Crystals that contain cadmium compared by band gap and formation energy

We calculated the band gap and formation energy of 9 crystals that contain cadmium with PBEsol, running the calculations in GPAW. The table gathers the results. Note the difference in origin: the mean atomic mass follows from the formula, not from the calculations.

\begin{tabular}{lrrr}
\hline
crystal & band gap (eV) & formation energy (eV/atom) & mean atomic mass (u) \\
\hline
Mn3Cd2Fe3 (P-6m2) & 0.00 & 0.3693 & 69.65 \\
CdGeN2 (P3m1) & 0.00 & 0.2346 & 53.26 \\
SrHfZn3CdSb4 (Pm) & 0.00 & -0.2123 & 106.17 \\
Cd4Te3Se (Cc) & 0.48 & -0.4139 & 113.93 \\
Zn2Cd2Te3S (Cm) & 0.48 & -0.4320 & 96.30 \\
CdCu2SiSe2S2 (Fmm2) & 0.71 & -0.4512 & 61.21 \\
CdCuCl4 (I-4) & 0.50 & -0.7736 & 52.96 \\
MgCdS2 (I-42d) & 2.10 & -1.0328 & 50.21 \\
CdSnO3 (Cm) & 0.17 & -1.3895 & 55.82 \\
\hline
\end{tabular}

Sort the rows by band gap and the formation energy mostly drops as you go, so a larger band gap usually means a lower formation energy. Not every pair follows this rule. CdCu2SiSe2S2 has a larger band gap than CdSnO3 (0.71 eV against 0.17 eV), yet its formation energy is higher: −0.4512 eV/atom against −1.3895 eV/atom. A mean band gap of 1.10 eV for the 3 crystals that contain sulfur stands against 0.19 eV for all the others. With PBEsol, calculated band gaps are usually smaller than those found by measurement.